The table below lists the change in volume per atom and distance to the site's neighbours of 14 point defects in crystals that contain selenium, all calculated with PBE+D3(BJ) in VASP.

```
crystal,crystal structure,defect,change in volume (%),mean distance to neighbours (Å)
TiPtTe2Se2,Pm,"Bi-doped, cell of 24 atoms",0.23,2.96
TaWMo2Se8,P3m1,"Sb-doped, cell of 36 atoms",0.22,2.92
In4Se3S,P3m1,"Br-doped, cell of 32 atoms",1.59,2.89
Hf2Te2SeS,P3m1,"Zr-doped, cell of 36 atoms",0.02,2.87
TiNbTe2Se2,Pm,"I-doped, cell of 24 atoms",2.54,2.81
WSnSe4,P-6m2,"In-doped, cell of 24 atoms",-0.43,2.70
GaInSe2,P6_3mc,"Hg-doped, −1.5% biaxial strain in the (0001) plane, cell of 32 atoms",-1.26,2.69
MoSe2,P6_3/mmc,"Sb-doped, +3% biaxial strain in the (0001) plane, cell of 24 atoms",-0.30,2.68
Mo4Se7S,P3m1,8.33% Sb,2.50,2.67
WMoSeS3,Pm,"Br-doped, cell of 24 atoms",0.08,2.63
Zr2TiSe3S3,P3m1,"Sc-doped, cell of 36 atoms",-1.11,2.60
HfSe2,CdI2 type,5.56% P,-1.84,2.53
WMo3Se4S4,P3m1,25% P,-1.95,2.40
PtSnSe4,P-3m1,25% P,-5.65,2.40
```

Most crystals with a larger distance to the site's neighbours also show a larger change in volume per atom, but this holds as a tendency rather than a rule. An example that breaks the trend is Zr-doped Hf2Te2SeS, which has a larger distance to the site's neighbours than Mo4Se7S with 8.33% Sb (2.87 Å and 2.67 Å) but a change in volume per atom that is smaller (0.02 % and 2.50 %). We see the same kind of deviation for Bi-doped TiPtTe2Se2 relative to I-doped TiNbTe2Se2. Its distance to the site's neighbours is larger (2.96 Å, compared with 2.81 Å for I-doped TiNbTe2Se2), and still its change in volume per atom is smaller, at 0.23 % as opposed to 2.54 %. Of the crystals in the table, 3 contain tellurium. Their mean distance to the site's neighbours is 2.88 Å, while the others have a mean of 2.65 Å.